I calculated the ionisation energy, minimum direct gap and electron affinity of 10 films that contain gallium with HSE06 in VASP. The results are in the table. The geometries come from a prior relaxation with r2SCAN.

```
crystal,crystal structure,film,ionisation energy (eV),minimum direct gap (eV),electron affinity (eV)
Al2GaInSb4(010),Cm,6.6 Å,5.17,0.9,4.54
GaSb(110),zinc blende,8.8 Å,4.92,1.7,3.72
Al2Ga3Sb4As(100),Imm2,6.4 Å,5.13,0.9,4.56
ScGaN2(11-20),P3m1,6.7 Å,5.06,3.1,2.07
Ga3In2Sb5(100),Imm2,8.9 Å,4.97,1.3,3.73
AlGa3PN3(010),Cm,5.0 Å,5.93,2.4,3.56
GaAlAs2(11-20),R3m,6.0 Å,5.64,1.1,4.73
Al4GaAsP4(11-20),R3m,7.8 Å,6.06,2.3,4.02
Ga3In2As5(010),Cm,6.2 Å,5.38,1.3,4.39
Al3GaBiAs3(11-20),R3m,10.3 Å,5.00,1.4,4.10
```

Crystals with a larger electron affinity mostly have a smaller minimum direct gap, though not without exceptions. Not every pair follows the tendency. GaAlAs2(11-20) has a larger electron affinity than Al2GaInSb4(010) (4.73 eV against 4.54 eV), yet its minimum direct gap of 1.1 eV is larger than the 0.9 eV of Al2GaInSb4(010).

For the 4 crystals that contain antimony, the minimum direct gap averages 1.2 eV. The remaining crystals average 1.9 eV. Close in electron affinity (4.02 eV for Al4GaAsP4(11-20), 4.10 eV for Al3GaBiAs3(11-20)), the two differ clearly in minimum direct gap: 2.3 eV and 1.4 eV.